For 10 crystals that contain molybdenum, the volume per atom, formation energy and density were calculated with r2SCAN+D3(BJ), using VASP, and are given in the following table.

```
crystal    structure  volume per atom (Å³)  formation energy (eV/atom)  density (g/cm³)
WMoSeS3         P3m1                 18.52                       -0.92             6.80
CdMoTeO6     P-42_1m                 13.88                       -1.71             5.74
Mo2Te3Se      P2_1/m                 24.68                       -0.39             7.33
W2MoSe3S3         Cm                 19.33                       -0.82             7.61
NbW2MoS8        P3m1                 18.24                       -1.06             6.17
W3MoSe4S4         Pm                 19.23                       -0.82             7.86
MoSe2       P6_3/mmc                 20.46                       -0.75             6.87
NbMo3S8        P-6m2                 18.20                       -1.09             4.84
MoSn3S8        P-6m2                 21.32                       -0.39             4.60
WMoSe4          C2/m                 20.51                       -0.69             8.04
```

A larger volume per atom goes, as a rule, with a higher formation energy. Of the crystals listed, 6 contain selenium. Their mean formation energy is -0.73 eV/atom, while that of the others is -1.06 eV/atom.